The table lists minimum direct gap and electron affinity for 8 films that contain copper, calculated with HSE03 in VASP 6.6.1. Structural relaxation was done beforehand, with PBEsol.

```
crystal           crystal structure    film  minimum direct gap (eV)  electron affinity (eV)
LaCuSeO(100)                 P4/nmm   4.0 Å                     1.90                   2.571
AlCuSe2(110)                  I-42d   7.9 Å                     2.45                   3.867
CuI(110)                zinc blende  14.7 Å                     2.65                   2.782
AlGaCu2O4(10-10)              P-3m1  12.6 Å                     2.72                   3.546
GaCu2BSe4(100)                  I-4  10.8 Å                     0.88                   4.994
Cu2SnS3(010)                     Cc  17.1 Å                     0.65                   4.824
CuH(10-10)                 wurtzite  12.2 Å                     1.76                   3.770
Cu2O(111)                     Pn-3m   7.3 Å                     1.73                   3.861
```

Crystals with a larger minimum direct gap mostly have a smaller electron affinity. An exception appears with AlCuSe2(110) (minimum direct gap 2.45 eV, electron affinity 3.867 eV) and CuH(10-10) (minimum direct gap 1.76 eV, electron affinity 3.770 eV): the crystal with the larger minimum direct gap, AlCuSe2(110), has the larger electron affinity. GaCu2BSe4(100) tops the table in electron affinity with 4.994 eV, while LaCuSeO(100) comes last with 2.571 eV. Of the crystals in the table, 3 contain oxygen. Their mean electron affinity is 3.326 eV, and that of the others is 4.047 eV.